This report covers 8 crystals of two elements. For each of them I calculated the formation energy and volume per atom with MACE-MPA-0 in MACE 0.3.16, and the table gives the values.

```
crystal,formation energy (eV/atom),volume per atom (Å³)
AuSb3 (I4/mmm),0.23,25.10
TaAg3 (Cu3Au type),0.60,18.15
Sc2C (I4_1/amd),-0.47,17.22
TiCu (P4/mmm),-0.05,14.43
Cr7W6 (R-3m),0.05,13.58
TiCo (CsCl type),-0.39,13.27
SbO2 (fluorite),-1.22,12.44
MoN (P6_3/mmc),-0.40,9.94
```

On the whole, a higher formation energy is mostly found in the crystals whose volume per atom is larger. The trend does not hold for Sc2C and Cr7W6. Although the volume per atom of Sc2C is larger (17.22 Å³ compared with 13.58 Å³), its formation energy of -0.47 eV/atom is lower than the 0.05 eV/atom of Cr7W6. Of the crystals in the table, AuSb3 has the largest volume per atom (25.10 Å³) and MoN the smallest volume per atom (9.94 Å³).